# Calculated Debye temperature and minimum optical phonon frequency of crystals of space group Pmn2_1

The table lists the Debye temperature and minimum optical phonon frequency of 9 crystals of space group Pmn2_1, calculated with PBEsol in VASP.

| crystal | elastic Debye temperature (K) | min. optical phonon at Γ (cm⁻¹) |
|---|---|---|
| In2TeS | 190.4 | 34 |
| Zn2TeSe | 242.5 | 42 |
| Ga2SbAs | 284.7 | 49 |
| InBAsP | 408.5 | 50 |
| Al2SbAs | 322.9 | 57 |
| NiPdSi2 | 446.2 | 110 |
| TiWO4 | 585.2 | 111 |
| FeAsI | 371.1 | 116 |
| FeNiSi2 | 651.7 | 142 |

In the table, the highest Debye temperature belongs to FeNiSi2 (651.7 K) and the lowest Debye temperature to In2TeS (190.4 K). Where the Debye temperature is higher, the minimum optical phonon frequency is mostly higher too. An exception is NiPdSi2: its Debye temperature is higher than that of FeAsI (446.2 K against 371.1 K), yet its minimum optical phonon frequency is lower (110 cm⁻¹ against 116 cm⁻¹).